**Computed formation energy and mean nearest-neighbour distance for crystals of space group P4/mcc**

Runs in VASP 6.6.1 with PBE gave the formation energy and mean nearest-neighbour distance of the 19 crystals of space group P4/mcc listed in the table. The mean atomic mass was added from the formula and did not come from the calculations. Whether every one of these crystals can actually be made was not settled by the calculations, and some are known only on paper.

| crystal | formation energy (eV/atom) | mean nearest-neighbour distance (Å) | mean atomic mass (u) |
|---|---|---|---|
| NbI4 | -0.54 | 2.950 | 120.1 |
| SbTe4 | 0.06 | 2.932 | 126.4 |
| TaTe4 | -0.25 | 2.900 | 138.3 |
| Hf4AlGa | -0.33 | 2.794 | 135.1 |
| TaSe4 | -0.50 | 2.614 | 99.4 |
| NbSe4 | -0.54 | 2.593 | 81.8 |
| Nb4NiSi | -0.37 | 2.579 | 76.4 |
| Nb4CoSi | -0.36 | 2.565 | 76.4 |
| Sr2ZrHfO6 | -3.36 | 2.198 | 54.1 |
| Sr2HfSnO6 | -2.82 | 2.191 | 56.8 |
| Sr2HfTaO6 | -3.11 | 2.170 | 63.1 |
| Sr2ZrRuO6 | -2.55 | 2.146 | 46.4 |
| Sr2HfRuO6 | -2.59 | 2.144 | 55.1 |
| NbRuPb2O6 | -1.58 | 2.142 | 70.4 |
| Sr2RuSnO6 | -1.97 | 2.138 | 49.1 |
| Sr2ZrTiO6 | -3.22 | 2.132 | 41.0 |
| Sr2HfTiO6 | -3.27 | 2.129 | 49.8 |
| Sr2TiRuO6 | -2.50 | 2.106 | 42.0 |
| NbO4 | -1.10 | 1.624 | 31.4 |

A higher mean atomic mass tended to go with a higher formation energy in this table. Against this tendency, the formation energy of Sr2HfTaO6 (-3.11 eV/atom) was lower than that of NbO4 (-1.10 eV/atom), even though Sr2HfTaO6 had the higher mean atomic mass (63.1 u against 31.4 u). The comparison of Sr2ZrHfO6 with Sr2TiRuO6 likewise gave an exception. With 54.1 u, Sr2ZrHfO6 had the higher mean atomic mass (42.0 u for Sr2TiRuO6), but its formation energy (-3.36 eV/atom) was lower than that of Sr2TiRuO6 (-2.50 eV/atom).